Debye temperature, minimum optical phonon frequency, longitudinal speed of sound and shear modulus, elemental crystals

Calculated Debye temperature, minimum optical phonon frequency, longitudinal speed of sound and shear modulus of 18 elemental crystals. Method PET-MAD-S 1.6, program UPET.

| crystal | structure | elastic Debye temperature (K) | min. optical phonon at Γ (cm⁻¹) | longitudinal speed of sound (km/s) | shear modulus (GPa) |
|---|---|---|---|---|---|
| Ru | hcp | 487.9 | 187.6 | 6.136 | 153.3 |
| Si | Ia-3 | 627.2 | 176.4 | 8.217 | 64.4 |
| Ti | P6/mmm | 446.3 | 146.2 | 6.193 | 55.9 |
| Hf | hcp | 225.6 | 81.5 | 3.331 | 48.9 |
| Cu | hcp | 341.1 | 110.1 | 4.692 | 48.7 |
| Ge | R-3 | 324.1 | 68.8 | 4.479 | 42.5 |
| Ge | Ia-3 | 321.3 | 79.8 | 4.505 | 41.5 |
| Pd | hcp | 246.4 | 71.4 | 4.327 | 38.5 |
| Zr | hcp | 259.3 | 88.2 | 4.414 | 31.9 |
| Al | P6_3/mmc | 446.3 | 94.1 | 6.769 | 31.7 |
| Ag | hcp | 222.8 | 66.9 | 3.463 | 30.7 |
| Al | hcp | 435.4 | 159.2 | 6.715 | 30.1 |
| Mg | hcp | 398.4 | 122.3 | 6.062 | 20.6 |
| Lu | hcp | 152.5 | 51.1 | 2.583 | 20.1 |
| Te | P3_221 | 119.2 | 83.2 | 2.227 | 8.2 |
| Te | P3_121 | 118.2 | 84.4 | 2.216 | 8.1 |
| Li | R-3m | 411.2 | 111.8 | 6.336 | 6.4 |
| Li | hcp | 389.1 | 126.7 | 6.198 | 5.7 |

Si has the highest longitudinal speed of sound (8.217 km/s), and Te (P3_121) has the lowest longitudinal speed of sound (2.216 km/s). Mostly, a crystal with a higher Debye temperature also has a higher longitudinal speed of sound. An exception is Ru: its Debye temperature is higher than that of Al (hcp) (487.9 K against 435.4 K), yet its longitudinal speed of sound is lower (6.136 km/s against 6.715 km/s).